Calculated values of surface energy and work function for 9 films with (11-20) faces follow. Method: PBE. Program: CP2K.

```
crystal         crystal structure   film  surface energy (J/m²)  work function (eV)
ZrTaCN(11-20)                 R3m  4.8 Å                    3.0                3.71
TaNbN2(11-20)               P-6m2  8.9 Å                    2.5                4.01
HfWN2(11-20)                P-6m2  4.4 Å                    2.5                3.98
LiCoO2(11-20)                R-3m  8.5 Å                    2.1                4.32
Al4CoRu(11-20)               R-3m  4.0 Å                    1.5                4.15
Y2C(11-20)                   R-3m  3.6 Å                    1.1                2.45
NiAuSn2(11-20)              P-3m1  8.4 Å                    0.9                4.54
MnCuSe2(11-20)               R-3m  7.4 Å                    0.5                4.93
GaSe(11-20)             NiAs type  9.6 Å                    0.3                5.03
```

A higher surface energy mostly goes with a smaller work function in this table. One case against the trend: for TaNbN2(11-20) the surface energy is 2.5 J/m² and the work function is 4.01 eV, for Y2C(11-20) the surface energy is 1.1 J/m² and the work function is 2.45 eV. The higher surface energy here comes with the larger work function. Y2C(11-20) sits at the bottom in work function with 2.45 eV. GaSe(11-20) sits at the top with 5.03 eV.